# Calculated longitudinal speed of sound, Poisson's ratio and volume per atom for crystals of space group Pm-3m

Calculations with PET-OMAD-S in UPET 0.3.1 gave the longitudinal speed of sound, Poisson's ratio and volume per atom listed here. The table holds 7 crystals of space group Pm-3m. Note on the mass column: it is taken from the formula, not from the calculations.

```
crystal   longitudinal speed of sound (km/s)  Poisson's ratio  mean atomic mass (u)  volume per atom (Å³)
Ca4SO3                                 7.409           0.2072                  30.0                16.132
ZrTi3N4                                8.628           0.2544                  36.4                10.019
CdPb3F8                                3.795           0.3740                  73.8                15.979
Y4Se3S                                 4.611           0.3387                  78.1                22.286
Rb3KI4                                 2.203           0.2975                 100.4                47.268
Ba4Se3S                                3.718           0.2729                 102.3                34.497
Sn3PbSe4                               3.380           0.3043                 109.9                26.847
```

The longitudinal speed of sound ranges from 2.203 km/s for Rb3KI4 to 8.628 km/s for ZrTi3N4. Crystals with a larger volume per atom mostly have a lower longitudinal speed of sound. Compare Ca4SO3 with CdPb3F8. Ca4SO3 has the larger volume per atom: 16.132 Å³ against 15.979 Å³. Its longitudinal speed of sound is higher, though: 7.409 km/s against 3.795 km/s.